## Calculated volume per atom, minimum optical phonon frequency and estimated Vickers hardness for crystals that contain phosphorus

In this exercise we look at 11 crystals that contain phosphorus. For each one, the volume per atom, minimum optical phonon frequency and estimated Vickers hardness were calculated with GFN1-xTB, using tblite.

| crystal | volume per atom (Å³) | min. optical phonon at Γ (cm⁻¹) | estimated Vickers hardness (GPa) |
|---|---|---|---|
| In3As2P (Pmm2) | 27.5 | 13 | 2.48 |
| Ga5As4P (I-4) | 23.7 | 75 | 4.58 |
| Al2Ga2InP5 (Cm) | 22.6 | 62 | 5.48 |
| Al3Ga2As3P2 (R3m) | 22.2 | 39 | 4.92 |
| Al5SbP4 (Imm2) | 21.9 | 40 | 5.15 |
| Al3As2P (Imm2) | 21.5 | 68 | 4.81 |
| Al3As2P (P6_3mc) | 21.5 | 37 | 4.68 |
| Al6AsP5 (P3m1) | 21.5 | 47 | 5.36 |
| Al6AsP5 (C222) | 21.4 | 94 | 5.51 |
| B5SbP4 (Imm2) | 12.7 | 120 | 18.38 |
| B3AsP2 (Pmm2) | 12.3 | 135 | 20.04 |

Here the two properties run against each other: where the estimated Vickers hardness is higher, the volume per atom is usually smaller. A departure from this is found for Al2Ga2InP5 and Al3As2P (Imm2). Although the estimated Vickers hardness of Al2Ga2InP5 is higher (5.48 GPa versus 4.81 GPa), its volume per atom is larger (22.6 Å³ versus 21.5 Å³).